For 10 crystals of the NiAs type, I calculated the mean nearest-neighbour distance and density of states at the Fermi level with PBEsol, using VASP. The values are collected below.

```
crystal	mean nearest-neighbour distance (Å)	DOS at the Fermi level (states/eV per atom)
TaN	2.22	0.277
HfN	2.25	0.270
MoP	2.44	0.436
AlP	2.51	0.172
SiGe	2.60	0.354
GaAs	2.66	0.404
LuS	2.69	0.631
LuSe	2.81	0.726
GeSn	2.88	0.518
InSb	3.03	0.490
```

The density of states at the Fermi level and the mean nearest-neighbour distance broadly rise together. Crystals with a higher density of states at the Fermi level mostly also have a larger mean nearest-neighbour distance. One departure from the trend: TaN has a higher density of states at the Fermi level than AlP (0.277 states/eV per atom versus 0.172 states/eV per atom), while its mean nearest-neighbour distance is smaller (2.22 Å versus 2.51 Å). AlP shows the lowest density of states at the Fermi level (0.172 states/eV per atom), and LuSe the highest (0.726 states/eV per atom).